**Crystals of three elements: mean nearest-neighbour distance, formation energy, density and shear modulus**

The table lists the mean nearest-neighbour distance, formation energy, density and shear modulus of 10 crystals of three elements, as calculated with HSE06 in the unnamed code.

\begin{tabular}{lrrrrr}
\hline
crystal & structure & mean nearest-neighbour distance (Å) & formation energy (eV/atom) & density (g/cm³) & shear modulus (GPa) \\
\hline
Ta6RhIr & Pm-3 & 2.64 & -0.52 & 16.95 & 135 \\
LiIr2Si & Heusler & 2.49 & -0.85 & 14.67 & 150 \\
RuMoGe & P-6m2 & 2.55 & -0.19 & 10.47 & 102 \\
TaV2N3 & R32 & 2.09 & -1.29 & 9.80 & 272 \\
Al4Ni3Pt & Cmmm & 2.51 & -0.82 & 8.00 & 50 \\
NbAlCu2 & P4/mmm & 2.60 & -0.11 & 7.33 & 69 \\
ZnSnO3 & R3c & 2.01 & -1.58 & 6.87 & 86 \\
Al3Ni4Ge & Im-3m & 2.48 & -0.59 & 6.83 & 74 \\
La3ScO & Pm-3m & 2.78 & -1.15 & 5.88 & 31 \\
Ti2AlMo & P4/mmm & 2.72 & -0.37 & 5.68 & 60 \\
\hline
\end{tabular}

TaV2N3 has the highest shear modulus of the table, 272 GPa, and La3ScO the lowest, 31 GPa. Crystals with a higher density tend to have a higher shear modulus as well. An exception is Al4Ni3Pt: its density is higher than that of Al3Ni4Ge (8.00 g/cm³ against 6.83 g/cm³), yet its shear modulus is lower (50 GPa against 74 GPa). A further exception is found for Ta6RhIr and TaV2N3: the density of Ta6RhIr is higher (16.95 g/cm³ against 9.80 g/cm³), yet its shear modulus is lower than that of TaV2N3 (135 GPa against 272 GPa). Averaged over the 4 crystals that contain aluminium, the shear modulus is 63 GPa. Over the other crystals it is 129 GPa.